### Calculation results for crystals that contain silicon, densities

This table holds calculated densities for 11 crystals that contain silicon. The method was PBE, run in VASP 6.6.1. Unlike the other columns, the mean atomic mass is fixed by the formula. It was not calculated.

```json
[
  {"crystal": "SiBi2Te5", "structure": "P4mm", "density (g/cm³)": 5.061, "mean atomic mass (u)": 135.5},
  {"crystal": "SiGe6", "structure": "R-3", "density (g/cm³)": 4.721, "mean atomic mass (u)": 66.3},
  {"crystal": "SiGe3", "structure": "P-4m2", "density (g/cm³)": 4.471, "mean atomic mass (u)": 61.5},
  {"crystal": "TaSi6", "structure": "Fm-3m", "density (g/cm³)": 3.725, "mean atomic mass (u)": 49.9},
  {"crystal": "Ti2Si", "structure": "cubic Laves", "density (g/cm³)": 4.252, "mean atomic mass (u)": 41.3},
  {"crystal": "TiMoSi6", "structure": "P4/mmm", "density (g/cm³)": 4.582, "mean atomic mass (u)": 39.0},
  {"crystal": "TiSi", "structure": "zinc blende", "density (g/cm³)": 2.608, "mean atomic mass (u)": 38.0},
  {"crystal": "Zn2SiN2", "structure": "P6/mmm", "density (g/cm³)": 4.027, "mean atomic mass (u)": 37.4},
  {"crystal": "MoSi7", "structure": "P-6m2", "density (g/cm³)": 3.779, "mean atomic mass (u)": 36.6},
  {"crystal": "Si7N", "structure": "P-43m", "density (g/cm³)": 2.504, "mean atomic mass (u)": 26.3},
  {"crystal": "MgSiH6O6", "structure": "P2_1", "density (g/cm³)": 2.578, "mean atomic mass (u)": 11.0}
]
```

Crystals with a higher density mostly have a higher mean atomic mass as well. TiMoSi6 is an exception. Its density is higher than that of TaSi6, 4.582 g/cm³ against 3.725 g/cm³. Yet its mean atomic mass is lower, 39.0 u against 49.9 u.

TaSi6 has the heavier atoms, yet it is the less dense of the two. Its atoms take up more room: 22.25 Å³ per atom against 14.15 Å³ for TiMoSi6. That accounts for it, since density is mean atomic mass over volume per atom. The density is highest for SiBi2Te5 and lowest for Si7N. The values are 5.061 g/cm³ and 2.504 g/cm³.